Here, 7 crystals of space group R-3c are listed with their maximum zone-centre phonon frequency without LO shift and mean nearest-neighbour distance. Each value was computed with SevenNet-l3i5 in SevenNet 0.13.0.

```
crystal,"max. phonon at Γ, no LO shift (cm⁻¹)",mean nearest-neighbour distance (Å)
Gd2O3,544,2.29
CdCS3,782,1.92
GaInSe3,221,2.60
YTiO3,517,2.07
LaAgO3,484,2.20
Ga2O3,642,1.95
LiNbO3,834,2.01
```

Among these crystals, the mean nearest-neighbour distance is largest for GaInSe3, with 2.60 Å. It is smallest for CdCS3, with 1.92 Å. When the maximum zone-centre phonon frequency without LO shift is higher, the mean nearest-neighbour distance is usually smaller. Comparing Gd2O3 and YTiO3 shows an exception. The maximum zone-centre phonon frequency without LO shift is higher for Gd2O3 (544 cm⁻¹) than for YTiO3 (517 cm⁻¹). The mean nearest-neighbour distance, however, is larger for Gd2O3 (2.29 Å) than for YTiO3 (2.07 Å).